### Table: mean nearest-neighbour distance, minimum optical phonon frequency and maximum zone-centre phonon frequency without LO shift of crystals of space group P3m1

For 7 crystals of space group P3m1, the mean nearest-neighbour distance, minimum optical phonon frequency and maximum zone-centre phonon frequency without LO shift were calculated with PET-OMAD-S+D3(BJ) using UPET 0.3.1. The results are tabulated below.

| crystal | mean nearest-neighbour distance (Å) | min. optical phonon at Γ (cm⁻¹) | max. phonon at Γ, no LO shift (cm⁻¹) |
|---|---|---|---|
| Si5PbC6 | 1.90 | 63.14 | 915 |
| AlGaInN3 | 1.94 | 55.35 | 797 |
| Al5InP6 | 2.36 | 43.69 | 478 |
| MgCdPI | 2.54 | 31.32 | 399 |
| Cd2PI | 2.56 | 32.82 | 321 |
| MgCd5Se6 | 2.59 | 19.03 | 301 |
| HgCdSe2 | 2.61 | 18.35 | 191 |

The mean nearest-neighbour distance was largest for HgCdSe2 (2.61 Å) and smallest for Si5PbC6 (1.90 Å). The sequence by mean nearest-neighbour distance was exactly opposite to the sequence by maximum zone-centre phonon frequency without LO shift in every place.